A computational survey of band gap, volume per atom, formation energy and density of states near the Fermi level in crystals that contain sodium

We report the band gap, volume per atom, formation energy and density of states near the Fermi level of 10 crystals that contain sodium. All values were obtained from PBE calculations performed with SIESTA.

```
crystal     structure  band gap (eV)  volume per atom (Å³)  formation energy (eV/atom)  DOS within 0.2 eV of the Fermi level (states/eV per atom)
Na6SeC          P-6m2          0.000                  23.4                      0.0834                                                       0.23
NaAu4Bi2         R-3m          0.000                  22.8                     -0.0101                                                       0.29
NaAg4Bi2         R-3m          0.000                  23.4                     -0.0230                                                       0.31
Na2PdH2        I4/mmm          0.000                  14.7                     -0.3261                                                       0.07
NaSr2CBr         P4mm          0.000                  30.7                     -0.3353                                                       0.29
NaSrInHg       P4/nmm          0.000                  29.4                     -0.3533                                                       0.59
NaLaBi         I4/mmm          0.000                  36.5                     -0.4565                                                       0.71
NaLiAl2Se4     P4/mmm          0.000                  19.9                     -0.7889                                                       0.36
Na2TaZnO4       P-6m2          0.000                  14.3                     -1.8495                                                       0.13
Na2CuBiF6      P4/mmm          0.000                  18.4                     -2.1289                                                       0.13
```

A larger volume per atom is, for the most part, accompanied by a higher density of states near the Fermi level. This tendency is not without exceptions. Although Na6SeC has the larger volume per atom (23.4 Å³ against 19.9 Å³ for NaLiAl2Se4), its density of states near the Fermi level of 0.23 states/eV per atom is lower than that of NaLiAl2Se4, 0.36 states/eV per atom. The volume per atom ranges from 14.3 Å³ for Na2TaZnO4 to 36.5 Å³ for NaLaBi.